Crystals that contain iodine: calculated effective electron mass and minimum direct gap

Calculated values of the effective electron mass and minimum direct gap are reported for 7 crystals that contain iodine. GPAW 26.7.0 was used throughout, with PBEsol+D3(BJ) as the method. The crystal structures had been relaxed beforehand with r2SCAN+D3(BJ). The values of the mean atomic mass follow from the formula of each crystal and are not computed quantities.

```json
[
  {"crystal": "BiTeI", "structure": "P3m1", "mean atomic mass (u)": 154.49, "electron mass (mₑ)": 0.30, "minimum direct gap (eV)": 1.224},
  {"crystal": "PbI2", "structure": "P6_3mc", "mean atomic mass (u)": 153.67, "electron mass (mₑ)": 0.32, "minimum direct gap (eV)": 2.175},
  {"crystal": "TeI4", "structure": "I4_1/amd", "mean atomic mass (u)": 127.04, "electron mass (mₑ)": 1.17, "minimum direct gap (eV)": 1.414},
  {"crystal": "CdI2", "structure": "P6_3mc", "mean atomic mass (u)": 122.07, "electron mass (mₑ)": 0.45, "minimum direct gap (eV)": 2.289},
  {"crystal": "AsI3", "structure": "R-3", "mean atomic mass (u)": 113.91, "electron mass (mₑ)": 0.68, "minimum direct gap (eV)": 2.147},
  {"crystal": "MgZnI4", "structure": "P2/m", "mean atomic mass (u)": 99.55, "electron mass (mₑ)": 0.77, "minimum direct gap (eV)": 2.558},
  {"crystal": "SbI3Cl8", "structure": "P-1", "mean atomic mass (u)": 65.51, "electron mass (mₑ)": 1.88, "minimum direct gap (eV)": 1.125}
]
```

Of all entries, SbI3Cl8 shows the largest effective electron mass (1.88 mₑ) and BiTeI the smallest (0.30 mₑ). In most cases, the effective electron mass is smaller where the mean atomic mass is higher. An exception is found for TeI4 and AsI3. The mean atomic mass of TeI4 is higher (127.04 u against 113.91 u), yet its effective electron mass is larger (1.17 mₑ against 0.68 mₑ).